The table lists the minimum direct gap and electron affinity of 11 films that contain chlorine. All values were calculated with PBE0@PBE in GPAW 26.7.0. Structures: relaxed first with PBEsol, a separate method.

```
crystal	crystal structure	film	minimum direct gap (eV)	electron affinity (eV)
Si3Cl(111)	–	9 Å, H-capped, Cl at the surface	2.90	4.2
AgBiSCl2(100)	Cmcm	6.0 Å	3.69	3.6
Mg2PCl(11-20)	P-6m2	6.7 Å	3.28	2.7
Rb2LiRhCl6(10-10)	P-3m1	11.9 Å	4.18	2.6
LiAgCl2(11-20)	R-3m	7.4 Å	4.96	2.5
Na2BrCl(110)	P4/mmm	5.8 Å	6.68	1.3
BaCaH2Cl2(100)	–	9 Å, Ca at the surface	6.03	1.2
RbKCl2(11-20)	R-3m	9.0 Å	6.35	0.8
Rb2K3Cl5(010)	C2/m	8.0 Å	6.17	0.7
BaHCl(100)	–	9 Å, Ba at the surface	5.45	0.6
CsMgCl3(10-10)	P6_3/mmc	6.2 Å	7.06	0.6
```

There is a negative tendency. Where the electron affinity is larger, the minimum direct gap is mostly smaller. An exception: Na2BrCl(110) has a larger electron affinity than BaHCl(100) (1.3 eV against 0.6 eV). Its minimum direct gap is larger all the same (6.68 eV against 5.45 eV).